### A look at formation energy and density in crystals of three elements

Here are 11 crystals of three elements, with their formation energy and density as calculated with PBEsol using the unnamed code.

```
crystal            formation energy (eV/atom)  density (g/cm³)
LiTiO2 (R3m)                            -2.65              3.9
MoTeO6 (P4cc)                           -1.37              5.0
Cs5RbO6 (Imm2)                          -1.10              4.7
LaAuGe (P6_3mc)                         -0.90              9.8
NbWSi4 (Cmmm)                           -0.51              7.8
Ru2SiGe (P2_1/m)                        -0.43              9.1
Ru4SiGe (Pmn2_1)                        -0.27             10.6
Ta2NbC3 (R32)                           -0.24             12.0
MnCuPd2 (Heusler)                       -0.16             10.1
GaAuSb (P4/nmm)                          0.06              9.3
Co2AuSn (P4/mmm)                         0.09             12.8
```

By and large, the higher the density, the higher the formation energy. The tendency has exceptions, among them Ru4SiGe and GaAuSb. Although the density of Ru4SiGe is higher, at 10.6 g/cm³ against 9.3 g/cm³, its formation energy is lower: -0.27 eV/atom against 0.06 eV/atom. Also at odds with the tendency are LaAuGe and Ru2SiGe. Of the two, LaAuGe has the higher density, at 9.8 g/cm³ against 9.1 g/cm³ for Ru2SiGe, and yet its formation energy of -0.90 eV/atom is lower than the -0.43 eV/atom of Ru2SiGe.